For 15 films that contain strontium, the surface energy and work function were computed with PBEsol using VASP, and the results are collected in the following table.

```
crystal             crystal structure    film  surface energy (J/m²)  work function (eV)
SrB6(110)                       Pm-3m  14.7 Å                    3.1               4.958
SrNi2Ge2(101)                  I4/mmm   3.8 Å                    1.2               4.460
Sr2HfRuO6(100)                   I4/m   8.4 Å                    1.4               4.305
SrAlGeH(11-20)                   P3m1   6.4 Å                    1.0               4.062
SrPtGe3(100)                     I4mm   9.0 Å                    0.9               4.021
SrAu2As2(100)                  P4/nmm   4.5 Å                    0.6               3.938
SrHfSb2(11-20)                   R-3m   6.3 Å                    0.9               3.659
SrBi3(111)                 Cu3Au type   5.8 Å                    0.5               3.565
SrGaCu2(11-20)                   R-3m   6.3 Å                    1.1               3.509
SrNiO2(001)                      Cmcm   5.6 Å                    1.1               3.390
Ba2SrPt3Sb3(10-10)                R32   4.5 Å                    0.6               3.161
SrMg2CO(11-20)                   P3m1   7.5 Å                    0.9               2.938
SrCd(110)                   CsCl type  11.2 Å                    0.6               2.848
SrLa(11-20)                   WC type   7.7 Å                    0.6               2.645
Rb5Sr2Bi3(100)                 I4/mmm   8.8 Å                    0.3               2.324
```

In general, the surface energy is higher where the work function is larger. This does not hold for SrAu2As2(100) compared with SrNiO2(001). With a larger work function, 3.938 eV versus 3.390 eV, SrAu2As2(100) nonetheless has a lower surface energy, 0.6 J/m² versus 1.1 J/m². Separating the 3 crystals that contain germanium from the others gives mean work functions of 4.181 eV and 3.437 eV, respectively.